# Computed density and volume per atom of crystals of space group Pmmm

Here we have 7 crystals of space group Pmmm, and the table gives their density and volume per atom as we calculate them with PBEsol in VASP. We don't compute the mean atomic mass. It follows directly from the chemical formula.

```
crystal,density (g/cm³),volume per atom (Å³),mean atomic mass (u)
ZrNb7N8,8.33,10.641,53
WSn3O8,7.55,12.247,56
SrTiSnPbO6,7.28,12.713,56
Ge3SnSe4,5.95,22.753,82
Pb4Se3S,8.21,27.755,137
TaNb3O8,6.97,11.662,49
Ba2AuSbS4,5.39,27.787,90
```

The volume per atom runs from 10.641 Å³ for ZrNb7N8 up to 27.787 Å³ for Ba2AuSbS4. When the volume per atom goes up, the mean atomic mass mostly goes up with it. Take TaNb3O8 and ZrNb7N8. The volume per atom of TaNb3O8 is larger, 11.662 Å³ against 10.641 Å³, but its mean atomic mass, 49 u, is lower than that of ZrNb7N8, 53 u.